This page gathers Young's modulus, formation energy and bulk modulus for 9 crystals that contain gallium. None of these numbers are measured. They come from PET-OMAD-S calculations run in UPET.

\begin{tabular}{lrrrr}
\hline
crystal & structure & Young's modulus (GPa) & formation energy (eV/atom) & bulk modulus (GPa) \\
\hline
YGa2N3 & I-4m2 & 89.64 & -0.80 & 147.8 \\
Sc2Al3Ga & R-3m & 146.70 & -0.52 & 82.7 \\
LuGaSn & Imma & 57.06 & -0.42 & 66.9 \\
Al3GaInAs5 & Imm2 & 83.66 & -0.35 & 63.7 \\
Al3Ga2In3As8 & Pm & 77.25 & -0.30 & 60.6 \\
Ga3P2N & P3m1 & 125.15 & -0.26 & 96.1 \\
Al3Ga2In4Sb3As6 & Cm & 66.91 & -0.19 & 53.4 \\
Ga3InTl2P6 & P-4m2 & 81.97 & -0.13 & 67.0 \\
Ga2In2Sb3P & Cmm2 & 59.15 & -0.10 & 49.6 \\
\hline
\end{tabular}

The Young's modulus ranges from 57.06 GPa for LuGaSn up to 146.70 GPa for Sc2Al3Ga. If you compare pairs of crystals, the one with the higher bulk modulus mostly also has the higher Young's modulus. An example that breaks the pattern: YGa2N3 (bulk modulus 147.8 GPa, Young's modulus 89.64 GPa) and Sc2Al3Ga (bulk modulus 82.7 GPa, Young's modulus 146.70 GPa). Although the bulk modulus of YGa2N3 is higher, its Young's modulus is lower.

Calculations of this kind do not tell us whether all of these crystals can actually be made. Some of them exist only on paper.